# Crystals of four elements, calculated band gap, effective electron mass and effective hole mass

Below are the band gap, effective electron mass and effective hole mass of 12 crystals of four elements, as calculated using r2SCAN in the unnamed code. Structural relaxation was carried out separately, with PBE, prior to these calculations.

| crystal | band gap (eV) | electron mass (mₑ) | hole mass (mₑ) |
|---|---|---|---|
| ZrHfGe2O8 (Cm) | 4.0 | 0.6 | 3.4 |
| V2MnCoSb2 (R3m) | 0.4 | 0.6 | 0.7 |
| YTaPb2O6 (Amm2) | 3.2 | 0.5 | 0.8 |
| Y2ScAlN4 (Cm) | 2.3 | 0.4 | 0.7 |
| TaSn2SbO6 (I4/m) | 0.8 | 0.4 | 0.4 |
| ScAgSO (I-4m2) | 0.6 | 0.4 | 0.6 |
| Sc3AlGa2N6 (Cm) | 2.9 | 0.3 | 0.9 |
| SiGe4SnN8 (R3m) | 1.8 | 0.2 | 0.7 |
| Al3GaIn2N6 (P1) | 2.3 | 0.2 | 0.6 |
| MgZn2Cd3O6 (P3m1) | 0.6 | 0.1 | 0.5 |
| Zn3CdSe2S2 (P3m1) | 1.2 | 0.1 | 0.4 |
| Cd3Hg2SeS4 (R3m) | 0.4 | 0.1 | 0.2 |

Crystals whose effective hole mass is larger mostly show a larger band gap as well. V2MnCoSb2 and Zn3CdSe2S2 are an exception: the effective hole mass of V2MnCoSb2 is larger (0.7 mₑ against 0.4 mₑ), but its band gap of 0.4 eV is smaller than that of Zn3CdSe2S2 (1.2 eV). Of the crystals listed, ZrHfGe2O8 has the largest effective hole mass (3.4 mₑ) and Cd3Hg2SeS4 the smallest (0.2 mₑ).